Band gaps of crystals that contain boron

This table holds calculated band gaps for 6 crystals that contain boron. The calculations used PBE+D4 and were run in the unnamed plane-wave code. Mean atomic masses are given from the formula and are not calculation results. PBE+D4 usually gives band gaps smaller than measured values.

```
crystal           band gap (eV)  mean atomic mass (u)
BN (wurtzite)               5.2                 12.41
BN (zinc blende)            4.5                 12.41
BN (P6_3/mmc)               4.2                 12.41
BN (rock salt)              1.3                 12.41
BAs (rock salt)             0.0                 42.87
HfB (rock salt)             0.0                 94.65
```

The mean atomic mass and the band gap tend to move in opposite directions in this table.